# Table of ionisation energy, band gap and electron affinity for films with (11-20) faces

All 11 films with (11-20) faces in the table were calculated in CP2K 2026.2 with LDA, and the ionisation energy, band gap and electron affinity given are the resulting values. The crystal structures were relaxed beforehand with PBE.

| crystal | crystal structure | film | ionisation energy (eV) | band gap (eV) | electron affinity (eV) |
|---|---|---|---|---|---|
| GaAlN2(11-20) | P3m1 | 9.5 Å | 6.112 | 2.208 | 3.904 |
| CdPbTeSe(11-20) | R3m | 4.4 Å | 5.444 | 1.951 | 3.493 |
| MgZnO2(11-20) | R3m | 9.8 Å | 5.834 | 1.693 | 4.141 |
| ScInCdO4(11-20) | R3m | 8.7 Å | 5.850 | 1.297 | 4.552 |
| Cd3TeSe2(11-20) | P3m1 | 9.0 Å | 5.693 | 1.206 | 4.487 |
| InAlSb2(11-20) | P3m1 | 9.1 Å | 5.070 | 1.011 | 4.059 |
| AlGaIn2N4(11-20) | P3m1 | 8.4 Å | 5.676 | 0.744 | 4.932 |
| CdSiAs2(11-20) | R3m | 8.3 Å | 4.977 | 0.331 | 4.646 |
| Al3Ga2As5(11-20) | R3m | 6.1 Å | 5.291 | 0.316 | 4.975 |
| MgSnN2(11-20) | P-6m2 | 3.7 Å | 5.149 | 0.285 | 4.864 |
| Ge(11-20) | R-3 | 12.5 Å, H-capped | 4.036 | 0.245 | 3.790 |

The band gap ranges from 0.245 eV for Ge(11-20) up to 2.208 eV for GaAlN2(11-20). Broadly speaking, crystals whose band gap is larger mostly have a higher ionisation energy too. Comparing CdPbTeSe(11-20) and ScInCdO4(11-20) shows an exception. The band gap is larger for CdPbTeSe(11-20) (1.951 eV) than for ScInCdO4(11-20) (1.297 eV). The ionisation energy, however, is lower for CdPbTeSe(11-20) (5.444 eV) than for ScInCdO4(11-20) (5.850 eV).